FLEUR MaX-R8.1 calculations with LDA (VWN) gave the density of states near the Fermi level and density of states at the Fermi level of the 7 crystals of two elements tabulated below. Structures had been relaxed with PBE+D3(BJ) before these calculations. Unlike the other columns, the mean atomic mass comes from the formula alone.

```
crystal  structure  DOS within 0.2 eV of the Fermi level (states/eV per atom)  DOS at the Fermi level (states/eV per atom)  mean atomic mass (u)
YCl           R-3m                                                       1.57                                         1.99                  62.2
VS2      CdI2 type                                                       0.68                                         0.68                  38.4
InS       P6_3/mmc                                                       0.48                                         0.55                  73.4
TaS2          R-3m                                                       0.49                                         0.50                  81.7
InS      NiAs type                                                       0.34                                         0.32                  73.4
PtSe2    CdI2 type                                                       0.26                                         0.27                 117.7
TiS2     CdI2 type                                                       0.21                                         0.20                  37.3
```

Of these crystals, YCl has the highest density of states at the Fermi level, at 1.99 states/eV per atom, and TiS2 the lowest density of states at the Fermi level, at 0.20 states/eV per atom. Where the density of states at the Fermi level is higher, the density of states near the Fermi level is mostly higher as well. InS (P6_3/mmc) and TaS2 run against the tendency. InS (P6_3/mmc) has the higher density of states at the Fermi level, 0.55 states/eV per atom against 0.50 states/eV per atom, yet the lower density of states near the Fermi level, 0.48 states/eV per atom against 0.49 states/eV per atom.